Values: Poisson's ratio, lattice parameter a and elastic constant C12 of 9 crystals with the Heusler structure that contain tungsten, obtained from PET-MAD-S 1.6 calculations run in UPET.

```
crystal	Poisson's ratio	a (Å)	C12 (GPa)
TaNb2W	0.37	6.54	128
TaWMo2	0.29	6.39	133
NbWMo2	0.28	6.39	113
RuWMo2	0.36	6.25	166
PtWGe2	0.35	6.22	139
AgRu2W	0.36	6.17	265
IrWGe2	0.38	6.15	159
RuWGe2	0.34	6.12	156
AlRu2W	0.34	6.10	181
```

Of all entries, AgRu2W has the highest elastic constant C12, at 265 GPa, while NbWMo2 has the lowest, at 113 GPa. The lattice parameter a mostly falls as the elastic constant C12 rises: a higher elastic constant C12 tends to come with a smaller lattice parameter a. Compare RuWMo2 and RuWGe2: the elastic constant C12 is 166 GPa against 156 GPa, so higher for RuWMo2, but the lattice parameter a of RuWMo2, 6.25 Å, is larger than the 6.12 Å of RuWGe2.